This table lists 9 films that contain oxygen. For each one it gives the ionisation energy, surface energy and band gap. All values were calculated with r2SCAN in VASP 6.6.1.

```
crystal          crystal structure    film  ionisation energy (eV)  surface energy (J/m²)  band gap (eV)
Th2CeO6(001)                  Immm   5.8 Å                   4.244                    1.5          1.723
Mg4ZnO5(100)                  C2/m   4.3 Å                   4.458                    3.3          0.784
Bi2O3(010)                  P2_1/c   8.1 Å                   5.278                    0.3          2.961
Ag4WO4(001)                 I4/mmm   9.7 Å                   5.416                    0.3          1.687
NaNiO2(100)                   C2/m   5.0 Å                   6.401                    1.3          0.324
GaInO3(11-20)                  R3c   5.3 Å                   6.977                    1.4          1.817
LaTaSiGeO8(100)              I-4m2   6.9 Å                   7.369                    0.7          3.370
PbSbAsO6(11-20)               P312  10.4 Å                   7.443                    0.9          3.083
YNbO4(001)                    P2/c  10.5 Å                   7.494                    1.1          3.941
```

Put the ionisation energy next to the band gap. Mostly, when one goes up, so does the other. Here's an exception. The ionisation energy of NaNiO2(100), 6.401 eV, is higher than the 4.244 eV of Th2CeO6(001). Even so, the band gap of NaNiO2(100) is smaller: 0.324 eV, where Th2CeO6(001) has 1.723 eV. The band gap runs from 0.324 eV for NaNiO2(100) up to 3.941 eV for YNbO4(001).